Calculated net spin moment per atom, volume per atom and formation energy of crystals of four elements

The net spin moment per atom, volume per atom and formation energy of 6 crystals of four elements are given below. These values come from calculations with PBE+U in VASP. The mean atomic mass is not a calculated result. It follows directly from the chemical formula.

\begin{tabular}{lrrrrr}
\hline
crystal & structure & net moment per atom (μB) & volume per atom (Å³) & formation energy (eV/atom) & mean atomic mass (u) \\
\hline
NaZrMnO4 & Imma & 0.0 & 13.3 & -2.765 & 33.31 \\
VFeGe2O6 & C2/c & 0.0 & 12.0 & -2.042 & 34.80 \\
RbCoPdF5 & Imma & 0.6 & 16.9 & -2.106 & 43.23 \\
Cs2RbCr2F9 & P6\_3/mmc & 0.0 & 19.0 & -3.107 & 44.73 \\
GdFeNi3B & P6/mmm & 0.8 & 12.8 & -0.359 & 66.66 \\
BaEuHg2S4 & Pmc2\_1 & 0.9 & 27.3 & -1.383 & 102.34 \\
\hline
\end{tabular}

A tendency appears when we sort by the net spin moment per atom. As the net spin moment per atom becomes larger, the mean atomic mass mostly becomes higher. An exception to the trend: RbCoPdF5 has a larger net spin moment per atom than Cs2RbCr2F9 (0.6 μB against 0.0 μB), but a lower mean atomic mass (43.23 u against 44.73 u).